The following surface energy, density of states near the Fermi level and work function values were obtained from VASP calculations with PBEsol. The set comprised 6 films with (001) faces.

```
crystal       crystal structure    film  surface energy (J/m²)  DOS within 0.2 eV of the Fermi level (states/eV per atom)  work function (eV)
TaSb2(001)                 C2/m  21.4 Å                   1.82                                                        0.3                4.75
Cu3Au2(001)                C2/m  16.7 Å                   1.40                                                        0.3                4.72
Ti2N(001)              I4_1/amd   6.6 Å                   2.13                                                        0.7                3.59
ZrTi2N3(001)               Immm   4.6 Å                   3.20                                                        0.5                3.55
Ti2CrN3(001)               Immm  13.1 Å                   2.79                                                        0.4                3.45
Zr2N(001)                rutile   6.5 Å                   2.44                                                        0.9                3.12
```

As a rule, where the density of states near the Fermi level was higher, the work function was smaller. Against the tendency, Ti2N(001) shows a higher density of states near the Fermi level than Ti2CrN3(001) (0.7 states/eV per atom vs. 0.4 states/eV per atom), while its work function is larger (3.59 eV vs. 3.45 eV). The upper end of the work function range was 4.75 eV, for TaSb2(001). The lower end was 3.12 eV, for Zr2N(001). The 3 crystals that contain titanium had a mean work function of 3.53 eV, the others one of 4.20 eV.